## Crystals of three elements: calculated density and mean nearest-neighbour distance

The table lists the density and mean nearest-neighbour distance of 11 crystals of three elements, calculated at the PET-OMat-S level with UPET. Unlike the other columns, the mean atomic mass is determined by the formula alone and not by the calculations.

\begin{tabular}{lrrrr}
\hline
crystal & structure & mean atomic mass (u) & density (g/cm³) & mean nearest-neighbour distance (Å) \\
\hline
NbRuMo2 & Heusler & 96.47 & 10.068 & 2.7444 \\
CeFeRu & Imma & 99.01 & 9.666 & 2.6582 \\
Nb2VN3 & P-3m1 & 46.46 & 7.489 & 2.1534 \\
NiRuSi4 & C2/m & 45.35 & 5.384 & 2.3527 \\
NbAl10W & R-3 & 45.55 & 4.768 & 2.7407 \\
Si4GeSn3 & P2 & 67.64 & 4.289 & 2.5052 \\
Mg3MnO4 & C2/m & 23.98 & 3.938 & 2.1338 \\
CaZrSi2 & Amm2 & 46.87 & 3.856 & 2.6429 \\
Li2CuCl3 & P-3m1 & 30.63 & 3.007 & 2.5623 \\
Al3BP4 & Amm2 & 26.96 & 2.424 & 2.1886 \\
Li3PO4 & Pmn2\_1 & 14.47 & 2.424 & 1.7039 \\
\hline
\end{tabular}

The mean nearest-neighbour distance ranges from 1.7039 Å for Li3PO4 to 2.7444 Å for NbRuMo2. A larger mean nearest-neighbour distance is, for the most part, accompanied by a higher mean atomic mass.

One departure from the trend concerns NbAl10W and Si4GeSn3: the mean nearest-neighbour distance of NbAl10W is larger (2.7407 Å versus 2.5052 Å), yet its mean atomic mass (45.55 u) is lower than that of Si4GeSn3 (67.64 u). With mean nearest-neighbour distance values of 2.6582 Å and 2.6429 Å, CeFeRu and CaZrSi2 are nearly matched, yet their mean atomic mass is 99.01 u and 46.87 u, respectively.